For a first look at sulfur vacancies in crystals that contain sulfur, the table shows the defect formation energy and gap between filled and empty levels of 10 of them, as calculated with PBE+D3(BJ) in GPAW 26.7.0.

```
crystal,crystal structure,defect,defect formation energy (eV),gap between filled and empty levels (eV)
ZrSnS4,P2/m,"S vacancy (next to 1 Sn and 2 Zr), cell of 23 atoms",1.7,0.00
TiSnSeS3,P3m1,"S vacancy (site 1 of 3), cell of 23 atoms",2.5,0.00
Ga4SeS3,P3m1,"S vacancy (site 2 of 3), −2.4% biaxial strain in the (0001) plane, cell of 31 atoms",2.9,0.62
MoSeS,Cm,"S vacancy (site 1 of 3), cell of 26 atoms",3.2,0.40
Mo4Se3S5,P3m1,"S vacancy (site 4 of 5), cell of 35 atoms",3.4,0.11
Mo2SeS3,Pmn2_1,"S vacancy (site 1 of 3), cell of 23 atoms",3.4,0.10
CrWSe2S2,P3m1,"S vacancy (next to 3 W), cell of 23 atoms",3.5,0.13
WMoSe2S2,P-6m2,"S vacancy, cell of 23 atoms",3.7,0.26
Mo2Te2SeS,P3m1,"S vacancy, cell of 23 atoms",3.8,0.00
ZrHfS4,P-3m1,"S vacancy (site 4 of 4), cell of 35 atoms",4.1,0.00
```

In this table, the defect formation energy and the gap between filled and empty levels are not related in any clear way.

The defects are neutral. Their energies assume that atoms are exchanged with the pure elements.